### Maximum atomic spin moment and density of states near the Fermi level for a set of point defects in crystals that contain germanium

For 6 point defects in crystals that contain germanium, the maximum atomic spin moment and density of states near the Fermi level below were calculated with r2SCAN+rVV10 in the unnamed code. Before these calculations, the crystal structures were relaxed with r2SCAN.

| crystal | crystal structure | defect | max. spin moment of an atom (μB) | DOS within 0.4 eV of the Fermi level (states/eV per atom) |
|---|---|---|---|---|
| Fe6Ge2B | P-62m | Sb-doped, cell of 27 atoms | 2.567 | 0.463 |
| Mn6ZnGeN2 | P4/mmm | Zn-on-Ge antisite, cell of 40 atoms | 3.283 | 0.493 |
| Ni8Ge | I4/mmm | Fe-doped, cell of 27 atoms | 3.100 | 0.993 |
| MnGaGe | P4/nmm | Si-doped, cell of 24 atoms | 3.332 | 0.456 |
| FeGe2 | I4/mcm | Mn-doped, cell of 24 atoms | 2.486 | 0.399 |
| Co9Ge4B2 | I-42m | H interstitial, cell of 31 atoms | 0.992 | 0.481 |

No clear link between maximum atomic spin moment and density of states near the Fermi level appears in these data. The density of states near the Fermi level ranges from 0.399 states/eV per atom for Mn-doped FeGe2 to 0.993 states/eV per atom for Fe-doped Ni8Ge.